Sheets that contain boron: calculated layer spacing and band gap

This table covers 6 sheets that contain boron. The columns give layer spacing and band gap, calculated with rev-vdW-DF2 using Quantum ESPRESSO.

| crystal | form | layer spacing (Å) | band gap (eV) |
|---|---|---|---|
| BN | turned 180°, N over B | 3.315 | 4.30 |
| BAs | 4 layers | 3.736 | 0.56 |
| BP | turned 180°, B over B | 3.603 | 0.43 |
| BSb | parallel, Sb over Sb | 4.533 | 0.00 |
| NbBSe | 2 layers | 9.979 | 0.00 |
| B2TeC | 2 layers | 6.330 | 0.00 |

Sorting by the band gap roughly sorts the crystals by the layer spacing in reverse. One exception involves BAs and BP. Of the two, BAs has the larger band gap, 0.56 eV to 0.43 eV. Its layer spacing, at 3.736 Å, is larger than the 3.603 Å of BP.